Elk was used with PBEsol to calculate the band gaps of 9 crystals that contain arsenic. The table gives the results. The geometries were not relaxed in these runs. They had been relaxed with r2SCAN before. The column of mean atomic mass is not output of the calculations. It is taken from the formula.

```
crystal	structure	band gap (eV)	mean atomic mass (u)
HfIrAs	half-Heusler	0.00	148.5
TaAs	P6_3/mmc	0.00	127.9
ZrIrAs	half-Heusler	0.31	119.5
In2SbAs	P-4m2	0.00	106.6
TiIrAs	half-Heusler	0.74	105.0
InAs	wurtzite	0.00	94.9
In4AsP3	Pm	0.26	78.4
B2SbAs	R3m	0.63	54.6
AlAs	zinc blende	1.35	51.0
```

Where the band gap is larger, the mean atomic mass is mostly lower. Check ZrIrAs and InAs for yourself. ZrIrAs has the larger band gap (0.31 eV, against 0.00 eV for InAs), yet its mean atomic mass (119.5 u) is higher than that of InAs (94.9 u). Averaged over the 3 crystals that contain indium, the band gap is 0.09 eV. Averaged over the others, it is 0.51 eV.